The table below gives the calculated electron affinity and band gap of 6 sheets that contain oxygen, obtained with vdW-DF-cx in SIESTA.

| crystal | form | electron affinity (eV) | band gap (eV) |
|---|---|---|---|
| ScHO2 | single layer | 1.001 | 4.6 |
| CaH2O2 | 3 layers | 0.771 | 4.1 |
| LaIO | single layer | 3.192 | 3.4 |
| ZrMo2O8 | single layer | 5.615 | 3.1 |
| MoO3 | 2 layers | 6.858 | 1.5 |
| SnO | 4 layers | 3.787 | 0.3 |

In most cases a crystal with a larger electron affinity has a smaller band gap. Compare ScHO2 and CaH2O2: 1.001 eV against 0.771 eV for the electron affinity, but 4.6 eV against 4.1 eV for the band gap, so the band gap of ScHO2 is larger despite its larger electron affinity. The electron affinity ranges from 0.771 eV for CaH2O2 to 6.858 eV for MoO3.